Using WC calculations run in SIESTA, the maximum atomic spin moment and mean nearest-neighbour distance were determined for 6 crystals of two elements. The results are shown below. Unlike the other columns, the mean atomic mass does not come from the calculations. It is fixed by the formula of each crystal.

| crystal | structure | max. spin moment of an atom (μB) | mean nearest-neighbour distance (Å) | mean atomic mass (u) |
|---|---|---|---|---|
| FeCo | CsCl type | 2.765 | 2.4374 | 57.4 |
| FeCo3 | P4/mmm | 2.541 | 2.4484 | 58.2 |
| Cu2Ru | antifluorite | 1.242 | 2.4477 | 76.1 |
| FePd3 | Pmmm | 3.246 | 2.6726 | 93.8 |
| CoW | CsCl type | 1.345 | 2.5812 | 121.4 |
| Mn3Ge | Cu3Au type | 1.762 | 2.5537 | 59.4 |

Among all entries, the largest mean nearest-neighbour distance is found for FePd3 and the smallest mean nearest-neighbour distance for FeCo, with values of 2.6726 Å and 2.4374 Å respectively. In these crystals, a higher mean atomic mass generally goes along with a larger mean nearest-neighbour distance. Comparing Cu2Ru with FeCo3 shows a departure from the tendency: Cu2Ru has the higher mean atomic mass (76.1 u versus 58.2 u) but the smaller mean nearest-neighbour distance (2.4477 Å versus 2.4484 Å).